### Product of resistivity and mean free path, elastic constant C44 and Drude plasma energy of crystals that contain aluminium

The table lists product of resistivity and mean free path, elastic constant C44 and Drude plasma energy for 7 crystals that contain aluminium, calculated with PBEsol in Quantum ESPRESSO 7.5. The mean atomic mass depends only on the formula of a crystal and is therefore not part of the calculated results.

```
crystal,structure,resistivity × mean free path (×10⁻¹⁶ Ω m²),C44 (GPa),mean atomic mass (u),Drude plasma energy (eV)
Li2AlPd,F-43m,8.206,54,37,7.44
TiAl,NiAs type,8.022,80,37,4.91
TiAlNi2,Heusler,8.899,106,48,4.26
Al3W2,I4/mmm,12.131,112,90,4.54
NbAlRu2,Heusler,82.267,120,81,1.59
TiTaAl2,P4/mmm,9.979,122,71,5.18
AlIr,CsCl type,22.517,138,110,4.43
```

The highest elastic constant C44 in the table belongs to AlIr (138 GPa), the lowest to Li2AlPd (54 GPa). In most pairs of crystals, the one with the higher elastic constant C44 also has the higher mean atomic mass. The tendency does not hold for TiTaAl2 and Al3W2. Although the elastic constant C44 of TiTaAl2 is higher (122 GPa compared with 112 GPa), its mean atomic mass of 71 u is lower than the 90 u of Al3W2.